# Crystals that contain tin: mean nearest-neighbour distance and density

Take 7 crystals that contain tin. Their mean nearest-neighbour distance and density were worked out with PBE in GPAW 26.7.0, and that is what the table shows. The mean atomic mass is just the formula worked out, not something the calculations produce.

```
crystal    structure  mean atomic mass (u)  mean nearest-neighbour distance (Å)  density (g/cm³)
CuAu2Sn3        C2/m                 135.6                                 2.74            10.10
HfSn3O8         P2/m                  55.2                                 2.09             7.28
ZnSnN2        Pna2_1                  53.0                                 2.07             6.36
CdSn2Te3       P-3m1                 122.1                                 3.13             6.49
Sn2SbBr         R-3m                 109.8                                 3.13             5.67
AuSn2SbS5       P3m1                  79.6                                 2.66             5.40
ZnSnSe2       P4/mmm                  85.5                                 3.00             6.55
```

There is a tendency here: where the mean nearest-neighbour distance is larger, the mean atomic mass is usually higher too. An exception is Sn2SbBr: its mean nearest-neighbour distance is larger than that of CuAu2Sn3 (3.13 Å against 2.74 Å), yet its mean atomic mass is lower (109.8 u against 135.6 u). With PBE, volumes usually come out slightly larger than measured, which makes the densities slightly too low.